Computed density of states near the Fermi level, surface energy and work function of films with (0001) faces

Using VASP 6.6.1 at the PBE level, we obtain the density of states near the Fermi level, surface energy and work function of 13 films with (0001) faces, listed in the table.

| crystal | crystal structure | film | DOS within 0.2 eV of the Fermi level (states/eV per atom) | surface energy (J/m²) | work function (eV) |
|---|---|---|---|---|---|
| Li2AuP(0001) | P6_3/mmc | 11.7 Å | 0.081 | 0.390 | 1.9 |
| CuS(0001) | P6_3/mmc | 22.0 Å | 0.261 | 0.553 | 3.7 |
| Mg3Cd(0001) | P6_3/mmc | 10.2 Å | 0.467 | 0.553 | 3.9 |
| In3Pd2(0001) | P-3m1 | 11.3 Å | 0.528 | 0.843 | 4.1 |
| In3Ni2(0001) | P-3m1 | 16.1 Å | 0.416 | 0.997 | 4.2 |
| Ga3Ni2(0001) | P-3m1 | 14.8 Å | 0.289 | 1.351 | 4.4 |
| V2O3(0001) | R-3c | 7.2 Å | 0.555 | 1.432 | 3.3 |
| NbGe2(0001) | P6_222 | 9.1 Å | 0.872 | 1.740 | 4.2 |
| Fe2Ni9Pt(0001) | P-3m1 | 6.2 Å | 1.274 | 2.092 | 5.0 |
| Co(0001) | hcp | 14.1 Å | 0.907 | 2.127 | 4.9 |
| Fe3Ni2(0001) | R-3m | 4.1 Å | 1.208 | 2.164 | 4.7 |
| FeCo2(0001) | CdI2 type | 12.3 Å | 1.268 | 2.216 | 5.0 |
| Co3Mo(0001) | P6_3/mmc | 4.1 Å | 1.310 | 2.492 | 4.9 |

The largest value of the density of states near the Fermi level belongs to Co3Mo(0001) (1.310 states/eV per atom) and the smallest to Li2AuP(0001) (0.081 states/eV per atom). The table shows a tendency for the surface energy to increase with the density of states near the Fermi level. Mg3Cd(0001) departs from this tendency. Its density of states near the Fermi level is higher than that of Ga3Ni2(0001) (0.467 states/eV per atom against 0.289 states/eV per atom), but its surface energy is lower (0.553 J/m² against 1.351 J/m²).